Here we compare 13 crystals that contain antimony. We calculate their band gap, shear modulus and mean nearest-neighbour distance with PBE+D4, using CP2K. The formula gives the mean atomic mass directly, independent of the calculations.

```
crystal             mean atomic mass (u)  band gap (eV)  shear modulus (GPa)  mean nearest-neighbour distance (Å)
In4SbAsP2 (P-4m2)                   89.7           0.00                 25.1                                2.624
In3SbP2 (P3m1)                      88.0           0.00                 24.3                                2.602
In3SbAsP (Cm)                       95.4           0.00                 24.6                                2.624
GaSb (zinc blende)                  95.7           0.00                 22.0                                2.657
AlIn2Sb2P (P3m1)                    88.5           0.00                 24.4                                2.596
BiSbSe3 (R3m)                      113.5           0.00                 26.8                                2.878
Al3BSb2As2 (Amm2)                   60.6           0.00                 40.0                                2.373
AlInSbAs (Pmm2)                     84.6           0.18                 27.4                                2.588
Al3GaSb3P (Amm2)                    68.4           0.20                 34.0                                2.519
Al2SbAs (R3m)                       62.7           0.52                 34.9                                2.517
Al2SbP (P-4m2)                      51.7           0.63                 37.7                                2.467
Al3SbAsP (Cm)                       51.4           0.88                 39.1                                2.431
Al6Sb2As3P (Cm)                     55.1           1.21                 38.1                                2.455
```

Crystals with a higher shear modulus mostly have a smaller mean nearest-neighbour distance. The tendency fails for BiSbSe3 against In3SbP2: the shear modulus of BiSbSe3 is higher (26.8 GPa versus 24.3 GPa), and still its mean nearest-neighbour distance is larger (2.878 Å versus 2.602 Å). The shear modulus is highest for Al3BSb2As2 and lowest for GaSb: 40.0 GPa against 22.0 GPa.